## Calculated values of band gaps, crystals of space group F-43m

For 9 crystals of space group F-43m, the band gaps were calculated with revPBE in GPAW 26.7.0. The results are given below. The crystal structures were relaxed with PBE before these calculations. The mean atomic mass is not a calculated result but follows directly from the formula.

```
crystal    band gap (eV)  mean atomic mass (u)
PtTeS               0.69                 118.2
Nb4AlTe8            0.00                 109.2
Cd2SeS              0.80                  84.0
SrLaTlWO6           2.28                  71.1
CsRbPtCl6           1.99                  69.6
RbSrLaWO6           2.57                  59.2
KSrLaWO6            2.58                  54.5
NaSrLaWO6           2.57                  52.9
TiGeO4              4.30                  30.7
```

Of the crystals in the table, TiGeO4 has the largest band gap, at 4.30 eV, and Nb4AlTe8 has the smallest band gap, at 0.00 eV. As a rule, the mean atomic mass falls as the band gap rises, although individual crystals deviate. One exception is PtTeS compared with Nb4AlTe8. Its band gap of 0.69 eV exceeds the 0.00 eV of Nb4AlTe8, while its mean atomic mass of 118.2 u is higher than the 109.2 u of Nb4AlTe8.